The following table lists 6 crystals of space group Immm together with their volume per atom, density of states near the Fermi level and Fermi velocity, values that were obtained from PBE calculations carried out in GPAW 26.7.0. The mean atomic mass requires no calculation, since it is fixed by the chemical formula alone.

```
crystal,volume per atom (Å³),DOS within 0.2 eV of the Fermi level (states/eV per atom),mean Fermi velocity (×10⁵ m/s),mean atomic mass (u)
AlCo3,11.6,1.0,2.839,50.95
AlRu3,13.8,1.0,3.095,82.55
TiVGe2,15.4,0.6,3.917,61.02
Pt2Mo,15.4,0.7,4.999,162.04
ZrWGe2,17.6,0.5,5.809,105.08
Zn3Ga,16.4,0.3,12.976,66.47
```

As a rough tendency, rather than a strict rule, the volume per atom is larger for those crystals whose Fermi velocity is higher. The comparison between Zn3Ga and ZrWGe2 does not fit this picture. The Fermi velocity of Zn3Ga is 12.976 ×10⁵ m/s, higher than the 5.809 ×10⁵ m/s of ZrWGe2, but the volume per atom of Zn3Ga is smaller, at 16.4 Å³ compared with 17.6 Å³. Within this set, ZrWGe2 has the largest volume per atom, at 17.6 Å³, whereas AlCo3 has the smallest volume per atom, at 11.6 Å³.